Crystals of space group Cmmm that contain ruthenium: calculated density and mean nearest-neighbour distance

For 7 crystals of space group Cmmm that contain ruthenium, we calculated the density and mean nearest-neighbour distance with SevenNet-l3i5, using SevenNet. The results are given below. Unlike the other columns, the mean atomic mass is derived from the formula rather than calculated.

\begin{tabular}{lrrr}
\hline
crystal & density (g/cm³) & mean atomic mass (u) & mean nearest-neighbour distance (Å) \\
\hline
Ir3RuO8 & 10.178 & 67.14 & 1.977 \\
Sr4TiRuO8 & 5.298 & 44.81 & 2.126 \\
Fe6Ni3IrRu2 & 10.296 & 75.46 & 2.476 \\
Al6CoNi3Ru2 & 6.602 & 49.92 & 2.515 \\
Al2CoCuRu2 & 8.149 & 63.10 & 2.522 \\
Al3NiRu2 & 7.160 & 56.96 & 2.563 \\
Al8CoNiRh2Ru4 & 7.341 & 58.97 & 2.574 \\
\hline
\end{tabular}

Across these crystals, the mean nearest-neighbour distance does not follow the density in any clear way. Of the crystals in the table, Al8CoNiRh2Ru4 has the largest mean nearest-neighbour distance (2.574 Å) and Ir3RuO8 the smallest mean nearest-neighbour distance (1.977 Å).